## Computed transverse speed of sound and effective hole mass for crystals that contain copper

In the following table, 6 crystals that contain copper are compared by their transverse speed of sound and effective hole mass, as calculated with PBE in Quantum ESPRESSO 7.5.

<table>
<tr><th>crystal</th><th>structure</th><th>transverse speed of sound (km/s)</th><th>hole mass (mₑ)</th></tr>
<tr><td>CuCl</td><td>zinc blende</td><td>1.6</td><td>0.786</td></tr>
<tr><td>Al2CuAgS4</td><td>I-4</td><td>2.7</td><td>0.866</td></tr>
<tr><td>CuI</td><td>zinc blende</td><td>1.6</td><td>0.409</td></tr>
<tr><td>VCu3Se3S</td><td>R3m</td><td>2.1</td><td>0.598</td></tr>
<tr><td>ScAlCu2O4</td><td>P-3m1</td><td>3.5</td><td>1.776</td></tr>
<tr><td>VCu3SeS3</td><td>R3m</td><td>2.4</td><td>0.695</td></tr>
</table>

In most cases, a crystal with a larger effective hole mass than another also has the higher transverse speed of sound of the two. Compared with VCu3Se3S, CuCl has a larger effective hole mass (0.786 mₑ versus 0.598 mₑ) but a lower transverse speed of sound (1.6 km/s versus 2.1 km/s), contrary to the general pattern.

From calculations alone, it cannot be told whether all of these crystals can be made, and a number of them exist only on paper.